## Density and volume per atom of crystals of two elements

This table holds calculated density and volume per atom for 10 crystals of two elements. The method is PET-OMAD-S, and the program is UPET 0.3.1. The column with the mean atomic mass needs no calculation. The formula fixes it.

```json
[
  {"crystal": "Rb3As", "structure": "P6_3/mmc", "density (g/cm³)": 3.3, "mean atomic mass (u)": 82.8, "volume per atom (Å³)": 41.8},
  {"crystal": "Si2Sn", "structure": "C2/m", "density (g/cm³)": 4.0, "mean atomic mass (u)": 58.3, "volume per atom (Å³)": 24.2},
  {"crystal": "TaAs", "structure": "P6_3/mmc", "density (g/cm³)": 10.0, "mean atomic mass (u)": 127.9, "volume per atom (Å³)": 21.2},
  {"crystal": "Zr2Cu", "structure": "I4/mmm", "density (g/cm³)": 7.3, "mean atomic mass (u)": 82.0, "volume per atom (Å³)": 18.7},
  {"crystal": "In3Ni2", "structure": "P-3m1", "density (g/cm³)": 8.8, "mean atomic mass (u)": 92.4, "volume per atom (Å³)": 17.4},
  {"crystal": "Ga7Pt3", "structure": "Im-3m", "density (g/cm³)": 10.6, "mean atomic mass (u)": 107.3, "volume per atom (Å³)": 16.8},
  {"crystal": "AlAg", "structure": "Pm", "density (g/cm³)": 6.9, "mean atomic mass (u)": 67.4, "volume per atom (Å³)": 16.1},
  {"crystal": "RhRu2", "structure": "Cmcm", "density (g/cm³)": 12.7, "mean atomic mass (u)": 101.7, "volume per atom (Å³)": 13.3},
  {"crystal": "HfO2", "structure": "Pbcn", "density (g/cm³)": 9.7, "mean atomic mass (u)": 70.2, "volume per atom (Å³)": 12.0},
  {"crystal": "Ir2B3", "structure": "C2/m", "density (g/cm³)": 14.1, "mean atomic mass (u)": 83.4, "volume per atom (Å³)": 9.9}
]
```

Crystals with a larger volume per atom mostly have a lower density. AlAg and TaAs are one counterexample. The volume per atom of TaAs (21.2 Å³) is larger than that of AlAg (16.1 Å³), but the density of TaAs (10.0 g/cm³) is higher than that of AlAg (6.9 g/cm³). Compared with AlAg, TaAs has more volume per atom and still the higher density. That follows from its heavier atoms, 127.9 u on average against 67.4 u, since density is mean atomic mass divided by volume per atom. The volume per atom ranges from 9.9 Å³ for Ir2B3 up to 41.8 Å³ for Rb3As.